We look at 6 crystals that contain arsenic in this table. The minimum direct gap and volume per atom were calculated with PBEsol+D3(BJ), using Quantum ESPRESSO 7.5. The column for mean atomic mass needs no calculation. The formula gives it directly.

```
crystal,mean atomic mass (u),minimum direct gap (eV),volume per atom (Å³)
AlInAsP (Pmm2),62,1.164,23.341
GaAlAs2 (P-4m2),62,1.154,22.180
Al4As3P (Pmm2),45,1.238,21.675
BAs (wurtzite),43,2.252,13.329
Al2AsP (P3m1),40,1.930,21.075
B3As2P (Imm2),36,1.674,12.629
```

Of all crystals here, BAs has the largest minimum direct gap: 2.252 eV. GaAlAs2 has the smallest minimum direct gap: 1.154 eV. Crystals with a larger volume per atom tend to have a smaller minimum direct gap. Compare AlInAsP with GaAlAs2. The volume per atom is 23.341 Å³ for AlInAsP and 22.180 Å³ for GaAlAs2. By the tendency, you would expect the opposite of what we find: the minimum direct gap of AlInAsP is larger, 1.164 eV against 1.154 eV.